For this numerical experiment the elastic constant C33, Fermi velocity, bulk modulus and elastic constant C44 of 10 crystals of space group P4/mmm were calculated with PBE, using VASP 6.6.1, and the results are collected in the following table.

```
crystal,C33 (GPa),mean Fermi velocity (×10⁵ m/s),bulk modulus (GPa),C44 (GPa)
TiWC2,749.33,6.93,316.86,183.42
NbCoRu2,349.08,3.68,257.26,169.96
TaNi2Ru,330.79,2.44,237.07,147.45
Al2NiRu,312.02,5.30,177.19,106.32
NbCu,226.02,5.31,162.48,101.05
Fe2NiRu,127.35,1.84,142.28,94.48
HfAlC2,344.07,4.29,199.33,82.00
NiRuSi2,328.14,4.59,216.23,74.86
ZrHfGe2,267.87,4.06,113.55,24.25
CaLiMg2,40.20,5.43,25.12,23.59
```

Crystals with a higher elastic constant C33 tend to have a higher bulk modulus as well, although the trend is not strict. Not all crystals follow the trend, as HfAlC2 and TaNi2Ru show. The elastic constant C33 is higher for HfAlC2 (344.07 GPa versus 330.79 GPa), but the bulk modulus of HfAlC2, 199.33 GPa, is lower than that of TaNi2Ru, 237.07 GPa. Of all the crystals listed, TiWC2 shows the highest bulk modulus (316.86 GPa) and CaLiMg2 the lowest (25.12 GPa).